The values of elastic constant C13, elastic constant C33 and lattice parameter a below were calculated, not measured. They cover 8 crystals of space group I4_1/a and were obtained with PET-OMat-S in UPET.

```
crystal  C13 (GPa)  C33 (GPa)   a (Å)
WAsO4          100     376.31  5.1136
MnZnF4          44      90.71  5.1870
CaWO4           42     113.80  5.3250
ZnCdF4          49      99.46  5.3251
ZrV2H4         114     242.83  5.4551
KCoO4           13      33.18  5.4603
In4Ni           28      88.50  6.1250
CdNi2O4        115     149.43  6.1822
```

The highest elastic constant C13 belongs to CdNi2O4. The lowest belongs to KCoO4. The elastic constant C13 and the elastic constant C33 tend to rise together. One exception involves CdNi2O4 and WAsO4. Of the two, CdNi2O4 has the higher elastic constant C13, 115 GPa to 100 GPa. Its elastic constant C33, at 149.43 GPa, is lower than the 376.31 GPa of WAsO4.